The volume per atom and minimum optical phonon frequency of crystals of space group P3m1 that contain nitrogen

Calculations with PET-OMat-S in UPET give the volume per atom and minimum optical phonon frequency for each of the 12 crystals of space group P3m1 that contain nitrogen in the table.

| crystal | volume per atom (Å³) | min. optical phonon at Γ (cm⁻¹) |
|---|---|---|
| VPbAsN | 19.027 | 23 |
| Hf3Nb3CN5 | 11.476 | 68 |
| YSc3In4N8 | 15.715 | 37 |
| NbVN2 | 12.183 | 125 |
| Zr2NbCN2 | 11.981 | 120 |
| LuCuBrN | 18.616 | -47 |
| TaCr3CN3 | 9.065 | 130 |
| Al6SbN5 | 13.121 | 24 |
| V8Al2C3N3 | 10.417 | 67 |
| Hf4TiNbN6 | 11.242 | 70 |
| ScAlIn4N6 | 14.909 | 49 |
| InB2N3 | 8.906 | 66 |

Of the crystals in the table, VPbAsN has the largest volume per atom (19.027 Å³) and InB2N3 has the smallest volume per atom (8.906 Å³). The volume per atom mostly runs against the minimum optical phonon frequency: crystals with a higher minimum optical phonon frequency generally show a smaller volume per atom. Not every pair follows the tendency. NbVN2 has the higher minimum optical phonon frequency (125 cm⁻¹, compared with 66 cm⁻¹ for InB2N3), yet its volume per atom is larger (12.183 Å³, compared with 8.906 Å³). Among the crystals, 4 contain carbon. Their mean volume per atom is 10.735 Å³, while the other crystals have a mean of 14.215 Å³.

Any negative frequency in this table is an imaginary frequency. It indicates that this form of the structure is not stable. These results do not tell us whether each crystal can actually be made. Some of them are known only from calculations.